We calculated density and volume per atom for 6 crystals that contain strontium with HSEsol, using the unnamed code, and put the results in the table below. The mean atomic mass is fixed by the formula alone and isn't an output of the calculations.

```
crystal                    mean atomic mass (u)  density (g/cm³)  volume per atom (Å³)
SrNiCl6 (R-3m)                               45              3.1                24.196
SrNiBr6 (R-3m)                               78              4.4                29.547
SrNiF6 (R-3m)                                33              4.6                11.823
SrTiO3 (cubic perovskite)                    37              5.3                11.543
Sr2ScRuO6 (Fm-3m)                            42              5.6                12.320
Sr2TiRuO6 (Fm-3m)                            42              6.0                11.578
```

Roughly speaking, crystals with a higher mean atomic mass tend to have a larger volume per atom too. One exception is SrTiO3 against SrNiF6: SrTiO3 has the higher mean atomic mass (37 u versus 33 u), but its volume per atom is smaller, 11.543 Å³ versus 11.823 Å³. Averaged over the 3 crystals that contain oxygen, volume per atom comes to 11.814 Å³. For all the others it's 21.855 Å³.